The table below lists the density and elastic constant C11 of 12 crystals of two elements, all calculated with SevenNet-l3i5 in SevenNet.

```
crystal               density (g/cm³)  C11 (GPa)
MgIn3 (P4/mmm)                   5.98      38.35
GaSb (zinc blende)               5.42      41.30
Al2Mo (antifluorite)             4.33      75.03
PbTe (rock salt)                 7.85      99.42
Al5Ni (P4/mmm)                   3.63     162.89
Sn3N4 (P31c)                     5.58     166.06
ThTe (rock salt)                 9.46     179.58
ScPd3 (Cu3Au type)               9.34     188.23
Zr3As4 (I-43d)                   6.99     198.80
CoGe (CsCl type)                 8.85     199.98
MnNi3 (Cu3Au type)               8.50     235.27
Ni2Pd (CdI2 type)                9.78     275.68
```

The highest density in the table belongs to Ni2Pd, at 9.78 g/cm³, and the lowest to Al5Ni, at 3.63 g/cm³. As a rule, though not a strict one, the crystals with a higher elastic constant C11 are also those with a higher density. Al5Ni does not fit this tendency: its elastic constant C11 is higher than that of MgIn3 (162.89 GPa against 38.35 GPa), yet its density is lower (3.63 g/cm³ against 5.98 g/cm³).